# Calculated mean nearest-neighbour distance and shear modulus of crystals of space group P4/mmm

The table covers 7 crystals of space group P4/mmm. Each row gives mean nearest-neighbour distance and shear modulus as calculated with PBE, using CP2K.

```
crystal    mean nearest-neighbour distance (Å)  shear modulus (GPa)
Hf2CN                                    2.290                  197
GaInN2                                   2.270                  103
Ba2TiTaO6                                2.195                  101
TiNbRu2                                  2.688                   83
GeSnSeS                                  2.881                   33
AgAu                                     2.901                   30
LaSn2Pb                                  3.468                   22
```

I see a tendency for the mean nearest-neighbour distance to be smaller in crystals whose shear modulus is higher. Hf2CN and Ba2TiTaO6 go against this: Hf2CN has the higher shear modulus (197 GPa against 101 GPa), yet its mean nearest-neighbour distance is larger, 2.290 Å against 2.195 Å. Of all the crystals here, LaSn2Pb comes out with the largest mean nearest-neighbour distance (3.468 Å), while Ba2TiTaO6 has the smallest (2.195 Å).